The table below lists the distance to the site's neighbours and change in volume per atom of 12 cobalt-doped crystals, and every value in it was calculated with SevenNet-0 in SevenNet.

| crystal | crystal structure | defect | mean distance to neighbours (Å) | change in volume (%) |
|---|---|---|---|---|
| MnPt5P | P4/mmm | Co-doped, cell of 28 atoms | 2.358 | −1.09 |
| Cs4AgAu3O4 | Fmm2 | Co-doped, cell of 36 atoms | 1.799 | −1.08 |
| Li3Al2Pd3 | Pmm2 | Co-doped, cell of 32 atoms | 2.675 | −1.03 |
| ZrV2 | cubic Laves | Co-doped, cell of 24 atoms | 2.573 | −0.93 |
| Si3GeSn2 | Imm2 | Co-doped, cell of 30 atoms | 2.450 | −0.79 |
| Mo | bcc | Co-doped, cell of 32 atoms | 2.680 | −0.75 |
| LiIr | WC type | Co-doped, cell of 36 atoms | 2.660 | −0.73 |
| TiRu | CsCl type | Co-doped, cell of 32 atoms | 2.646 | −0.40 |
| FePO4 | P2_1/c | Co-doped, cell of 24 atoms | 1.968 | −0.33 |
| LaCrO3 | R-3c | Co-doped, cell of 30 atoms | 2.020 | −0.16 |
| Ni2CuAuSn4 | P2/m | Co-doped, cell of 32 atoms | 2.592 | −0.08 |
| ScBSe3 | I-4m2 | Co-doped, −1.5% biaxial strain in the (001) plane, cell of 25 atoms | 2.431 | 1.07 |

Of all the crystals listed, Co-doped Mo has the largest distance to the site's neighbours (2.680 Å) and Co-doped Cs4AgAu3O4 the smallest (1.799 Å). Knowing the distance to the site's neighbours of a crystal in this table does not tell us much about its change in volume per atom, since the two show no clear relation here. Looking only at the distance to the site's neighbours, we could hardly tell Co-doped Si3GeSn2 (2.450 Å) from Co-doped ScBSe3 (2.431 Å). Their change in volume per atom, on the other hand, is clearly different, with −0.79 % and 1.07 %.